**Results for crystals of space group I4/mmm that contain sulfur: calculated mean nearest-neighbour distance, density and formation energy**

Calculations with PBE in VASP provided the mean nearest-neighbour distance, density and formation energy of 11 crystals of space group I4/mmm that contain sulfur, which are presented in the following table. It should be added that the mean atomic mass follows from the formula alone and is not an outcome of the calculations.

| crystal | mean atomic mass (u) | mean nearest-neighbour distance (Å) | density (g/cm³) | formation energy (eV/atom) |
|---|---|---|---|---|
| SnPb2S3 | 104.88 | 2.94 | 6.6 | -0.493 |
| Sb2TeS2 | 87.05 | 2.87 | 5.6 | 0.006 |
| Zr3Hf2S10 | 63.42 | 2.70 | 5.2 | -1.250 |
| Mg3ZnSe2S2 | 45.04 | 2.66 | 3.9 | -1.090 |
| CaMg2Sn2S5 | 48.64 | 2.66 | 3.6 | -1.100 |
| Ge2SnS3 | 60.02 | 2.65 | 4.5 | -0.247 |
| Mg2HgSn2S5 | 64.69 | 2.64 | 4.9 | -0.693 |
| Zn2SnS3 | 57.61 | 2.53 | 4.9 | -0.375 |
| ZnBe3Se2S2 | 39.31 | 2.36 | 4.4 | -0.313 |
| Nb2S5 | 49.44 | 2.33 | 2.4 | -0.514 |
| Ta2S5 | 74.60 | 2.33 | 3.6 | -0.515 |

Crystals with a larger mean nearest-neighbour distance tend to have a higher density as well, although the trend is not without exceptions. Mg3ZnSe2S2 and Zn2SnS3 go against this tendency. Mg3ZnSe2S2 has the larger mean nearest-neighbour distance of the two (2.66 Å against 2.53 Å). Yet its density is lower: 3.9 g/cm³ against 4.9 g/cm³.